Values of ionisation energy, surface energy and electron affinity in films with (11-20) faces

The ionisation energy, surface energy and electron affinity of 9 films with (11-20) faces are given in the table. All of them were obtained from calculations with r2SCAN in the unnamed code.

```
crystal            crystal structure    film  ionisation energy (eV)  surface energy (J/m²)  electron affinity (eV)
Mg3ZnO4(11-20)                  R-3m   4.5 Å                    4.41                   2.39                     3.3
AlGaO3(11-20)                    R-3   9.9 Å                    7.33                   1.94                     4.3
In2CS(11-20)                     R3m  11.5 Å                    4.86                   0.87                     4.3
AlGaSbP(11-20)                   R3m   6.3 Å                    5.28                   0.66                     4.9
Ga2In3As5(11-20)                 R3m   4.2 Å                    5.41                   0.46                     3.6
ZnCdSeS(11-20)                   R3m   6.0 Å                    6.06                   0.36                     3.8
GeSn4Te4Se(11-20)                R3m   6.5 Å                    4.80                   0.33                     4.1
ZnCdSe2(11-20)                  P3m1  10.3 Å                    5.99                   0.30                     4.0
Mg2CdHgTe4(11-20)               P3m1   6.9 Å                    5.69                   0.28                     3.5
```

The electron affinity is largest for AlGaSbP(11-20) (4.9 eV) and smallest for Mg3ZnO4(11-20) (3.3 eV). There is no clear pattern linking the surface energy to the electron affinity in these data. The 3 crystals that contain gallium have a mean electron affinity of 4.3 eV, the others one of 3.8 eV.